## Computed band gap and formation energy: crystals that contain indium

For this exercise we took 11 crystals that contain indium and calculated their band gap and formation energy with PBE, using ABINIT. The results are in the table. Note for beginners: the mean atomic mass was obtained from the chemical formula alone, not from the calculations.

\begin{tabular}{lrrr}
\hline
crystal & band gap (eV) & formation energy (eV/atom) & mean atomic mass (u) \\
\hline
GaIn2SbN2 (P3m1) & 0.000 & 0.099 & 74.86 \\
Li5In3O4 (C2/m) & 0.000 & -1.144 & 36.93 \\
YIn3N4 (Cmmm) & 0.000 & -0.188 & 61.17 \\
AlGaIn2Se6 (P-6m2) & 0.000 & -0.469 & 80.02 \\
Al4In4Bi7As (Imm2) & 0.000 & 0.018 & 131.56 \\
Al3In4BN8 (Cm) & 0.770 & -0.328 & 41.44 \\
In2Pb2O5 (Ima2) & 1.353 & -1.201 & 80.45 \\
Sc2GaInN4 (Fmmm) & 1.464 & -0.817 & 41.31 \\
Ga3InB4O12 (R32) & 2.360 & -2.039 & 27.96 \\
CsRbScInF6 (F-43m) & 4.079 & -3.043 & 49.21 \\
Cs2ScInF6 (Fm-3m) & 4.188 & -3.058 & 53.96 \\
\hline
\end{tabular}

The mean band gap was 3.244 eV for the 3 crystals that contain scandium and 0.560 eV for all the others. The band gap and the formation energy tended to move in opposite directions. Crystals whose band gap was larger mostly had a formation energy that was lower. The trend did not hold for every pair. Al3In4BN8 had the larger band gap (0.770 eV against 0.000 eV), yet its formation energy (−0.328 eV/atom) was higher than that of Li5In3O4 (−1.144 eV/atom).